For 19 crystals of space group Cm, the longitudinal speed of sound, Poisson's ratio and volume per atom were calculated with PET-OMat-S, using UPET 0.3.1, and are collected in the table that follows.

\begin{tabular}{lrrr}
\hline
crystal & longitudinal speed of sound (km/s) & Poisson's ratio & volume per atom (Å³) \\
\hline
Si4Ge5Sn & 5.41 & 0.22 & 23.38 \\
AlGa5Sb4As2 & 4.22 & 0.24 & 27.86 \\
Al2InB3SbAs5 & 5.39 & 0.24 & 20.27 \\
Al3Ga3Sb2As4 & 4.80 & 0.24 & 25.69 \\
Zn3Ga3SbAs2S3 & 4.71 & 0.25 & 23.16 \\
AlInB6N8 & 9.37 & 0.26 & 8.32 \\
Al4Ga4AsN7 & 7.49 & 0.26 & 12.39 \\
TaNbP2 & 6.31 & 0.26 & 16.06 \\
CoNi2RhRu & 5.67 & 0.28 & 12.07 \\
YSc2Ga2InN6 & 6.47 & 0.29 & 11.89 \\
AlGa2Cd3As3Se3 & 4.09 & 0.29 & 26.50 \\
Sn5C3 & 4.23 & 0.29 & 20.89 \\
Ni3SiSn3 & 4.54 & 0.32 & 16.80 \\
NiPt6IrSi8 & 4.88 & 0.33 & 14.82 \\
In4SbPN2 & 3.99 & 0.33 & 22.85 \\
Cd12Te2Se9S & 3.44 & 0.34 & 30.57 \\
MgZnCd6Se5S3 & 3.88 & 0.34 & 27.29 \\
Ge2BiSb3Te8 & 2.54 & 0.37 & 31.34 \\
MnCdSe2 & 3.59 & 0.37 & 27.75 \\
\hline
\end{tabular}

The largest volume per atom in the table belongs to Ge2BiSb3Te8 (31.34 Å³), the smallest to AlInB6N8 (8.32 Å³). A general tendency may be observed here: the larger the volume per atom, the lower, as a rule, the longitudinal speed of sound.

One exception is Si4Ge5Sn. Its volume per atom of 23.38 Å³ exceeds the 16.80 Å³ of Ni3SiSn3, while its longitudinal speed of sound, at 5.41 km/s, is higher than that of Ni3SiSn3, at 4.54 km/s. A further exception should be recorded. Of Al3Ga3Sb2As4 and Sn5C3, it is Al3Ga3Sb2As4 that has the larger volume per atom (25.69 Å³, compared with 20.89 Å³ for Sn5C3). Nevertheless, its longitudinal speed of sound is higher, with 4.80 km/s for Al3Ga3Sb2As4 and 4.23 km/s for Sn5C3. Grouping the table, we obtain a mean volume per atom of 13.86 Å³ for the 4 crystals that contain nitrogen and of 22.96 Å³ for all others.

These calculations say nothing about whether all of the crystals can be made. Some are purely hypothetical and exist only on paper.